# Table of elastic constant C33, minimum optical phonon frequency and maximum zone-centre phonon frequency without LO shift for crystals of space group R-3m

The table lists elastic constant C33, minimum optical phonon frequency and maximum zone-centre phonon frequency without LO shift for 8 crystals of space group R-3m. All values are calculated with PET-OMat-S in UPET 0.3.1.

```
crystal	C33 (GPa)	min. optical phonon at Γ (cm⁻¹)	max. phonon at Γ, no LO shift (cm⁻¹)
YAl4N5	522	105.3	764
InAgO2	268	79.2	564
Co3Cu3Sn2	206	34.4	224
Ga2NiPt4Re	191	29.3	225
CaCoF6	149	-77.1	596
Co3GeSnS2	189	-83.3	411
LuTaP2Cl2	50	-93.0	347
Cs2ZrFe3F12	56	-174.2	567
```

Elastic constant C33 is highest for YAl4N5 (522 GPa) and lowest for LuTaP2Cl2 (50 GPa). Mostly, a crystal with a higher minimum optical phonon frequency also has a higher elastic constant C33. Against the trend, CaCoF6 has a higher minimum optical phonon frequency than Co3GeSnS2, -77.1 cm⁻¹ against -83.3 cm⁻¹, while its elastic constant C33 of 149 GPa is lower than the 189 GPa of Co3GeSnS2. The phonon frequencies include negative values. These mark imaginary modes, so the structure is not stable in this form.